## Calculated density of states near the Fermi level and net spin moment per atom of films with (100) faces

The table below lists the density of states near the Fermi level and net spin moment per atom of 14 films with (100) faces, all calculated with PBEsol in GPAW.

```
crystal         crystal structure                    film  DOS within 0.2 eV of the Fermi level (states/eV per atom)  net moment per atom (μB)
Fe3NiP2(100)               Pmn2_1                   5.3 Å                                                       0.95                      0.81
VO2(100)                   rutile                  11.3 Å                                                       0.47                      0.33
Co2Sb(100)                 P4/nmm                   9.3 Å                                                       1.32                      0.68
Sc2InFeNi(100)                  –  7 Å, Fe at the surface                                                       1.20                      0.37
Fe2B(100)                  I4/mcm                   7.5 Å                                                       0.93                      1.21
Mn2Au5(100)                  C2/m                   4.5 Å                                                       0.46                      1.28
TaVO4(100)                  I-4m2                   5.8 Å                                                       0.46                      0.29
CoCu4(100)                   C2/m                  11.0 Å                                                       0.82                      0.29
CeCu2Ge2(100)              I4/mmm                   4.1 Å                                                       1.86                      0.16
CsFe2SiAs(100)               I4mm                   3.7 Å                                                       1.06                      0.79
CaMn2Ge2(100)              I4/mmm                   5.9 Å                                                       0.67                      1.02
Ni2Pd(100)                   Immm                   6.5 Å                                                       1.79                      0.59
FeCoPt(100)                  Imm2                   3.9 Å                                                       1.26                      1.76
InCo2Sb(100)                 P2_1                   4.9 Å                                                       1.15                      0.59
```

For this set of crystals, the net spin moment per atom neither rises nor falls in any recognisable way with the density of states near the Fermi level.